**Calculated mean nearest-neighbour distance, Drude plasma energy, product of resistivity and mean free path and density of elemental crystals**

For 9 elemental crystals, the table gives mean nearest-neighbour distance, Drude plasma energy, product of resistivity and mean free path and density. The values come from AM05 calculations run in VASP.

| crystal | structure | mean nearest-neighbour distance (Å) | Drude plasma energy (eV) | resistivity × mean free path (×10⁻¹⁶ Ω m²) | density (g/cm³) |
|---|---|---|---|---|---|
| Ir | fcc | 2.70 | 10.75 | 3.659 | 22.83 |
| W | bcc | 2.72 | 7.77 | 7.979 | 19.78 |
| Rh | fcc | 2.67 | 10.27 | 3.209 | 12.74 |
| Ag | fcc | 2.87 | 9.22 | 8.346 | 10.76 |
| Ti | P6/mmm | 2.67 | 3.26 | 13.677 | 4.84 |
| Al | fcc | 2.83 | 12.38 | 5.029 | 2.79 |
| Be | hcp | 2.21 | 5.82 | 18.280 | 1.90 |
| Mg | hcp | 3.17 | 7.64 | 9.448 | 1.79 |
| Li | fcc | 3.09 | 6.58 | 9.533 | 0.55 |

The highest density in the table belongs to Ir, at 22.83 g/cm³, and the lowest to Li, at 0.55 g/cm³. On the whole, product of resistivity and mean free path runs against density: where the density is higher, the product of resistivity and mean free path tends to be smaller. Compare Ag with Al. Ag has the higher density, 10.76 g/cm³ against 2.79 g/cm³, and still its product of resistivity and mean free path of 8.346 ×10⁻¹⁶ Ω m² is larger than the 5.029 ×10⁻¹⁶ Ω m² of Al.